Data on crystals of space group I-4: band gaps

Calculated with r2SCAN in VASP, the band gaps of 7 crystals of space group I-4 are set out below. Each structure had first been relaxed with PBEsol. The column of mean atomic mass follows directly from each formula rather than from the calculations.

```
crystal	band gap (eV)	mean atomic mass (u)
MgIn2GeN4	1.298	48
Ca2WMoO8	3.971	41
ZrSnSe4	1.146	88
Si2GeSnP4	0.000	46
AgH2N	0.284	31
Ga2HgTe4	1.076	121
BaCdWMoO8	3.177	55
```

No clear pattern links the mean atomic mass to the band gap in these data.